The density of states near the Fermi level and mean nearest-neighbour distance of single layers

Below are the density of states near the Fermi level and mean nearest-neighbour distance of 13 single layers. All values come from calculations with LDA in SIESTA.

```
crystal   DOS within 0.2 eV of the Fermi level (states/eV per atom)  mean nearest-neighbour distance (Å)
ReWTe4                                                        0.332                               2.6953
TaInPI                                                        0.514                               2.5855
TiSnSe3S                                                      0.198                               2.5182
NbSnS4                                                        0.445                               2.4781
TaSnS4                                                        0.413                               2.4665
TiSnS4                                                        0.200                               2.4493
GaAuSeS                                                       0.929                               2.4193
VSnS4                                                         0.521                               2.3855
ZnAl2S4                                                       0.174                               2.2687
Y2C2IBr                                                       0.270                               2.1952
IrMoO4                                                        0.432                               2.0086
IrO2                                                          0.816                               1.9937
CuSnO2                                                        0.236                               1.9861
```

No clear connection between the mean nearest-neighbour distance and the density of states near the Fermi level can be read from this table. Compare IrMoO4 and IrO2. With a mean nearest-neighbour distance of 2.0086 Å and 1.9937 Å, they are almost alike in this respect, yet the density of states near the Fermi level is 0.432 states/eV per atom for IrMoO4 and 0.816 states/eV per atom for IrO2.